Calculated values of density, shear modulus, Debye temperature and longitudinal speed of sound for 6 crystals that contain hydrogen follow. All runs used PBE+D3(BJ) in VASP 6.6.1.

| crystal | structure | density (g/cm³) | shear modulus (GPa) | elastic Debye temperature (K) | longitudinal speed of sound (km/s) |
|---|---|---|---|---|---|
| SrCaH4 | P4/nmm | 2.5 | 28.6 | 455.4 | 5.628 |
| LaH2 | fluorite | 5.3 | 33.4 | 339.5 | 4.541 |
| CaH2 | fluorite | 1.8 | 33.7 | 605.6 | 7.103 |
| SrH2 | fluorite | 3.0 | 25.7 | 377.4 | 4.853 |
| SrCaH4 | P4/mmm | 2.5 | 28.9 | 457.7 | 5.645 |
| LuH2 | fluorite | 9.6 | 64.3 | 393.6 | 4.369 |

The highest density belongs to LuH2, the lowest to CaH2. Density and longitudinal speed of sound mostly move in opposite directions here. Averaged over the 3 crystals that contain calcium, the density is 2.3 g/cm³. The remaining crystals average 6.0 g/cm³.